### Distance to the site's neighbours and maximum gap near the Fermi level of point defects in crystals that contain tellurium

I calculated the distance to the site's neighbours and maximum gap near the Fermi level of 17 point defects in crystals that contain tellurium with PBEsol in VASP 6.6.1, and the table below lists the results.

| crystal | crystal structure | defect | mean distance to neighbours (Å) | max. gap near the Fermi level (eV) |
|---|---|---|---|---|
| BeTe | wurtzite | 25% Bi | 2.55 | 0.21 |
| MgCd2HgTe4 | Cm | 25% Cu | 2.57 | 0.52 |
| Sc2TeSe2 | – | As-doped, sheet, cell of 35 atoms | 2.82 | 0.81 |
| GeSnTeSe | R3m | Sb-doped, cell of 28 atoms | 2.79 | 0.26 |
| Cd5Te4S | R3m | Se-doped, cell of 30 atoms | 2.65 | 0.24 |
| Zn2BeHgTe4 | Pmm2 | Br-doped, cell of 32 atoms | 2.74 | 0.54 |
| ScTeCl | – | 8.33% Si, sheet | 2.99 | 0.60 |
| Mg2Cd2Te3Se | Cm | 25% In | 2.89 | 0.66 |
| Zn5CdTe6 | Cm | 20% Li | 2.67 | 1.12 |
| MoTe2 | – | W-doped, sheet, cell of 36 atoms | 2.71 | 1.19 |
| Pb2TeS | R-3m | O-doped, cell of 28 atoms | 2.93 | 0.45 |
| Li2ZrTeO6 | R3 | Hg-doped, cell of 40 atoms | 2.17 | 2.53 |
| Cd3TeS2 | Cmc2_1 | I-doped, cell of 36 atoms | 3.03 | 0.89 |
| Zn2TeSe | P3m1 | Ag-doped, cell of 36 atoms | 2.63 | 0.62 |
| ZnCd2Te3 | Imm2 | 6.67% As | 2.49 | 0.74 |
| Mg2TeSe | Pmn2_1 | Sb-doped, cell of 32 atoms | 2.80 | 1.09 |
| Zn2TeS | R3m | 7.14% Ga | 2.62 | 0.80 |

As far as I can tell, the distance to the site's neighbours and the maximum gap near the Fermi level vary independently in this table. In this set the maximum gap near the Fermi level is smallest for BeTe with 25% Bi (0.21 eV) and largest for Hg-doped Li2ZrTeO6 (2.53 eV).